For 13 films that contain cadmium, I calculated the mean nearest-neighbour distance and band gap with r2SCAN in VASP, and the results are in the table below.

```
crystal            crystal structure    film  mean nearest-neighbour distance (Å)  band gap (eV)
MgZn2CdO4(010)                  Amm2   7.9 Å                                 1.91          0.000
ZnCdO2(11-20)                   P3m1  10.1 Å                                 1.99          0.973
Cd4HgO5(001)                    I4/m   9.4 Å                                 2.33          0.000
CdF2(111)                   fluorite  12.5 Å                                 2.34          3.863
MgCd2S3(100)                  Pmn2_1   4.1 Å                                 2.41          2.974
In4CdP4Se(11-20)                 R3m   8.4 Å                                 2.52          1.545
ZnCdTe2(11-20)                  P3m1   4.4 Å                                 2.62          2.874
ZnCdPt2(110)                  P4/mmm   8.2 Å                                 2.66          0.000
MgCd2Te2Se(11-20)               P3m1   8.9 Å                                 2.67          2.204
ZnCdHgTe3(100)                  Imm2   4.5 Å                                 2.68          1.857
CdPbTeSe(11-20)                  R3m   6.4 Å                                 2.76          1.989
HgCdTe2(11-20)                   R3m   7.0 Å                                 2.79          1.324
ScCd3(0001)                 P6_3/mmc   7.2 Å                                 3.06          0.000
```

The band gap and the mean nearest-neighbour distance don't seem to be related in any clear way here. The largest mean nearest-neighbour distance belongs to ScCd3(0001) (3.06 Å), while MgZn2CdO4(010) has the smallest (1.91 Å).